For 11 films with (010) faces, the mean nearest-neighbour distance, band gap and ionisation energy given below were calculated with PBEsol, using VASP 6.6.1.

```
crystal           crystal structure    film  mean nearest-neighbour distance (Å)  band gap (eV)  ionisation energy (eV)
Bi3SbTe3Se3(010)                 Cm   4.2 Å                                2.700           1.32                    4.88
MgCd2HgSe4(010)                  Cm  10.7 Å                                2.578           1.25                    5.72
SrSnS3(010)                    Pnma   3.9 Å                                2.487           2.58                    6.52
Ga3InSbAs3(010)                  Cm   4.2 Å                                2.459           1.40                    5.12
Ga3Sb2P(010)                   Imm2  12.5 Å                                2.452           0.22                    4.52
AlIn2P3(010)                     Cc  10.5 Å                                2.406           1.48                    5.34
Mg2SnO4(010)                   Pbam  14.7 Å                                1.994           3.00                    6.73
NaCo2AgO4(010)                 C2/m   5.7 Å                                1.970           0.19                    3.75
TiO2(010)                      Pbca   9.2 Å                                1.846           2.59                    7.91
MgV2O6(010)                    C2/m   5.2 Å                                1.722           2.57                    7.66
SiGeN2O(010)                     Cm   4.5 Å                                1.684           0.78                    6.32
```

The ionisation energy is highest for TiO2(010), at 7.91 eV, and lowest for NaCo2AgO4(010), at 3.75 eV. Crystals with a larger band gap generally have a higher ionisation energy as well.

Ga3InSbAs3(010) and SiGeN2O(010) are one exception. Ga3InSbAs3(010) has the larger band gap of the two, 1.40 eV compared with 0.78 eV, while its ionisation energy, 5.12 eV, is lower than that of SiGeN2O(010), 6.32 eV. The 3 crystals in the table that contain antimony differ in mean ionisation energy from the others: 4.84 eV compared with 6.24 eV.